For 13 crystals of space group P4mm, we calculated the shear modulus, formation energy and mean nearest-neighbour distance. The calculations used PET-OMat-S and were carried out in UPET 0.3.1.

| crystal | shear modulus (GPa) | formation energy (eV/atom) | mean nearest-neighbour distance (Å) |
|---|---|---|---|
| ZrTaNb2N4 | 104 | -1.166 | 2.227 |
| Al4CoRh2Ru | 107 | -0.863 | 2.550 |
| SrHfSb2Te2 | 22 | -0.731 | 3.086 |
| Zr2TaWN2 | 56 | -0.485 | 2.245 |
| Pt2SiGe | 45 | -0.468 | 2.487 |
| Al3FeNi3Cu | 69 | -0.431 | 2.464 |
| MnFe6CoPt2 | 75 | -0.063 | 2.513 |
| CoNiPd2Pt2 | 75 | -0.057 | 2.620 |
| CrFeNiPt | 103 | -0.052 | 2.550 |
| Cd2Co3Ni3N2 | 75 | -0.041 | 2.081 |
| MnFeNi2 | 77 | 0.003 | 2.484 |
| TiAgRuW | 60 | 0.029 | 2.693 |
| V2CdC2 | 22 | 0.118 | 2.039 |

There is no clear link between the formation energy and the shear modulus in these crystals. V2CdC2 has the highest formation energy in the table. The lowest belongs to ZrTaNb2N4.